**Computed defect formation energy, outward shift of the neighbours and maximum shift of a host atom of selenium vacancies**

For 7 selenium vacancies, the table gives the defect formation energy, outward shift of the neighbours and maximum shift of a host atom, as calculated with MACE-MPA-0 in MACE 0.3.16.

```
crystal      crystal structure                                                defect  defect formation energy (eV)  mean outward shift of neighbours (Å)  max. shift of a host atom (Å)
Na2SeO3                   P321                          Se vacancy, cell of 35 atoms                          7.20                                  -0.5                           0.99
FeCuIr4Se8               F-43m  Se vacancy (next to 1 Cu and 3 Ir), cell of 27 atoms                          2.60                                   0.1                           0.72
Cd2SeS                     R3m                          Se vacancy, cell of 27 atoms                          2.43                                  -0.3                           0.69
PbSe                 rock salt                          Se vacancy, cell of 31 atoms                          2.00                                   0.1                           0.06
SnPbSe2                 P4/mmm  Se vacancy (next to 2 Pb and 4 Sn), cell of 31 atoms                          2.00                                   0.1                           0.08
Pb2SeS                    R-3m                          Se vacancy, cell of 27 atoms                          1.96                                   0.0                           0.25
Mg2Cd2Te3Se               Pmmm                          Se vacancy, cell of 31 atoms                          1.81                                   0.3                           0.40
```

The highest defect formation energy belongs to the Se vacancy in Na2SeO3, at 7.20 eV. The lowest belongs to the Se vacancy in Mg2Cd2Te3Se, at 1.81 eV. The defect formation energy tends to be higher where the maximum shift of a host atom is larger. The Se vacancy in Mg2Cd2Te3Se and the Se vacancy in PbSe go against this. The Se vacancy in Mg2Cd2Te3Se has the larger maximum shift of a host atom (0.40 Å against 0.06 Å), yet its defect formation energy is lower: 1.81 eV against 2.00 eV. Defect energies are given for neutral defects, with atoms exchanged with the pure elements.